For 20 films that contain silicon, the band gap, electron affinity and ionisation energy were calculated with PBE in CP2K and are given in the table. All structures had been relaxed with PBEsol before the values were calculated.

```
crystal         crystal structure                               film  band gap (eV)  electron affinity (eV)  ionisation energy (eV)
SrCaSi(010)                  Pnma                              9.8 Å            0.3                    2.40                     2.7
CaMgSi(010)                     –             9 Å, Mg at the surface            0.3                    3.12                     3.4
BaAlSiH(11-20)               P3m1                              4.3 Å            0.6                    3.15                     3.7
Si2Ge3Sn(010)                Imm2                    6.1 Å, H-capped            1.0                    3.35                     4.3
SiGe4Sn(100)                 Imm2                    8.2 Å, H-capped            0.8                    3.69                     4.5
Si5Ge(010)                   Imm2                   17.4 Å, H-capped            0.9                    3.62                     4.6
Si3Ge(100)                 Pmn2_1                   11.6 Å, H-capped            1.0                    3.60                     4.6
Si3GeC(010)                    Cm                              3.5 Å            0.9                    4.22                     5.1
Si2Ge2Br(010)                   –  13 Å, H-capped, Br at the surface            0.3                    4.91                     5.2
ZrSiO4(110)                 F-43m                             11.7 Å            1.1                    4.35                     5.4
ZnSiN2(100)                Pna2_1                              5.2 Å            2.5                    3.19                     5.6
Si4Cl(111)                      –  13 Å, H-capped, Cl at the surface            1.0                    4.76                     5.7
TiSiO4(001)                  P2/c                              6.7 Å            1.7                    4.30                     6.0
Ge2SiN4(010)               P2_1/m                              4.5 Å            0.6                    5.46                     6.0
SiS2(110)                   I-42d                             11.7 Å            2.4                    4.28                     6.7
In2Si2O7(110)                C2/m                              5.2 Å            2.2                    5.08                     7.3
Al2SiO5(001)                 Cmcm                              9.1 Å            5.1                    2.93                     8.0
SiGeO4(001)                    C2                              6.3 Å            2.9                    5.19                     8.0
SiO2(010)                  Pna2_1                              7.1 Å            4.3                    3.78                     8.1
SnSiO4(110)                C222_1                              5.1 Å            2.6                    5.84                     8.5
```

For the 7 crystals that contain oxygen, the band gap averages 2.8 eV. The remaining crystals average 1.0 eV. A tendency is seen for the ionisation energy to be higher in crystals whose band gap is larger. An exception is Si2Ge3Sn(010): its band gap is larger than that of Ge2SiN4(010) (1.0 eV against 0.6 eV), yet its ionisation energy is lower (4.3 eV against 6.0 eV).